The table lists the elastic constant C13, elastic constant C11, shear modulus and density of states near the Fermi level of 9 crystals that contain hafnium. All values were calculated with PBEsol in Quantum ESPRESSO.

```
crystal    structure  C13 (GPa)  C11 (GPa)  shear modulus (GPa)  DOS within 0.2 eV of the Fermi level (states/eV per atom)
HfNbC            R3m        113      334.3                   52                                                       0.64
HfNi2Si2      I4/mmm        158      270.9                   84                                                       0.52
Hf2Cu         I4/mmm        105      219.8                   61                                                       0.50
HfAu2         I4/mmm        138      191.9                   39                                                       0.48
ZrHfTi2N4       P4mm        112      501.9                  171                                                       0.38
HfTi2CN2      I4/mmm        120      504.7                  197                                                       0.37
HfTi2N3       I4/mmm        116      541.8                  183                                                       0.36
HfTaNbC3        I4mm        116      575.3                  217                                                       0.31
Zr2HfN3        P-3m1        189      486.4                  166                                                       0.30
```

In most pairs of crystals, the one with the higher elastic constant C11 also has the higher shear modulus. HfNbC is an exception. Its elastic constant C11 is higher than that of HfNi2Si2, 334.3 GPa against 270.9 GPa. Yet its shear modulus is lower, 52 GPa against 84 GPa. 4 crystals in the table contain nitrogen. Their mean shear modulus is 179 GPa. The others average 91 GPa.

These calculations do not tell whether each crystal can be made. Some of them are only hypothetical.